**Crystals that contain niobium and their calculated formation energy, Young's modulus and Poisson's ratio**

The table below gives the formation energy, Young's modulus and Poisson's ratio of 7 crystals that contain niobium. I calculated all values with PBE+D3(BJ) in the unnamed plane-wave code.

```
crystal             formation energy (eV/atom)  Young's modulus (GPa)  Poisson's ratio
NbTe2 (CdI2 type)                       -0.420                     84             0.21
NbIr2BiS8 (Pmn2_1)                      -0.584                     62             0.28
NbSnSe2S2 (P3m1)                        -0.656                     62             0.24
NbMoSe2S2 (P3m1)                        -0.916                     77             0.27
Nb2TeS3 (Pmn2_1)                        -0.991                     58             0.29
Nb2SeS3 (P3m1)                          -1.088                     55             0.33
TiNbS4 (P-6m2)                          -1.226                     56             0.33
```

The table shows a general trend of lower formation energies in crystals with higher Poisson's ratios. NbIr2BiS8 does not fit this tendency: its Poisson's ratio is higher than that of NbSnSe2S2 (0.28 against 0.24), yet its formation energy is higher (-0.584 eV/atom against -0.656 eV/atom). The formation energy ranges from -1.226 eV/atom for TiNbS4 to -0.420 eV/atom for NbTe2. Not all of these crystals are necessarily possible to make, and calculations of this kind do not settle the question. Some exist only on paper.